Table of density of states near the Fermi level and lattice parameter a: crystals of the NiAs type

This table holds density of states near the Fermi level and lattice parameter a of 7 crystals of the NiAs type, all worked out by calculation in VASP with TPSS.

```
crystal  DOS within 0.2 eV of the Fermi level (states/eV per atom)  a (Å)
NiS                                                            0.6  3.435
NiBi                                                           0.6  4.143
NiSe                                                           0.6  3.680
NiAs                                                           0.5  3.618
NbC                                                            0.5  3.153
NiSb                                                           0.5  3.929
AlSb                                                           0.4  4.076
```

The lattice parameter a ranges from 3.153 Å for NbC to 4.143 Å for NiBi. No clear pattern links the lattice parameter a to the density of states near the Fermi level among these crystals. Along NiAs 3.618 Å, NiSb 3.929 Å, NiBi 4.143 Å only one element changes, moving down its group. Each step raises the lattice parameter a.